Table of onset of strong absorption, refractive index at 193 nm and effective electron mass for crystals that contain oxygen

The table below lists the onset of strong absorption, refractive index at 193 nm and effective electron mass of 11 crystals that contain oxygen, all calculated with HSE06 in VASP 6.6.1.

| crystal | onset of absorption above 10 per μm (eV) | refractive index at 193 nm | electron mass (mₑ) |
|---|---|---|---|
| SrSnO3 (Imma) | 4.94 | 2.1 | 0.315 |
| MgSiO3 (Cmcm) | 8.45 | 1.8 | 0.385 |
| MgSiO3 (R-3) | 8.84 | 1.8 | 0.396 |
| YAlO3 (cubic perovskite) | 6.31 | 2.6 | 0.452 |
| SiO2 (P3_221) | 9.63 | 1.6 | 0.506 |
| BaO (NiAs type) | 5.13 | 2.3 | 0.548 |
| SrTiO3 (cubic perovskite) | 4.15 | 2.2 | 0.566 |
| BeO (P4_2/mnm) | 9.86 | 1.7 | 0.573 |
| TiO2 (I4_1/amd) | 4.22 | 2.2 | 0.607 |
| Ta2O5 (C2/m) | 5.22 | 2.1 | 0.721 |
| TeO2 (P4_12_12) | 4.64 | 2.0 | 0.937 |

A lower onset of strong absorption is usually found in the crystals with a higher refractive index at 193 nm, although not in every case. Compare YAlO3 with TeO2. Although YAlO3 has a higher refractive index at 193 nm (2.6 versus 2.0), its onset of strong absorption is higher (6.31 eV versus 4.64 eV). If we split the table into the 3 crystals that contain silicon and the rest, the mean refractive index at 193 nm comes out at 1.7 and 2.1 respectively.